## Computed density and volume per atom of crystals of three elements

The table lists the density and volume per atom of 12 crystals of three elements, all calculated with WC in SIESTA.

```
crystal            density (g/cm³)  volume per atom (Å³)
Ta5CrC6 (Cmmm)              13.262                  10.7
WMo7N8 (P3m1)               10.056                  10.0
TiTa3Si8 (C222)              7.905                  14.3
Zr3HfO8 (I-42m)              7.239                  11.1
TiWO4 (Pmma)                 7.220                  11.3
AgTe2Se (I4/mmm)             7.172                  25.6
Co3PdSi4 (R3)                7.162                  11.5
LaIO (P4/nmm)                6.106                  25.5
MgSnO2 (R-3m)                5.668                  12.8
BaTiS3 (P6_3/mmc)            4.220                  22.1
MgCdS2 (P3m1)                3.515                  23.7
RbO3F (R3m)                  2.610                  19.4
```

AgTe2Se shows the largest volume per atom in the table (25.6 Å³), WMo7N8 the smallest (10.0 Å³). Sorting the table by density shows the volume per atom decreasing for the most part. AgTe2Se and RbO3F do not fit the pattern. With 7.172 g/cm³, AgTe2Se has a higher density than RbO3F with 2.610 g/cm³, yet the volume per atom of AgTe2Se (25.6 Å³) is larger than that of RbO3F (19.4 Å³). Density is mean atomic mass over volume per atom, so the heavier atoms of AgTe2Se (111 u against 30 u for RbO3F) account for its higher density, even though its volume per atom is larger.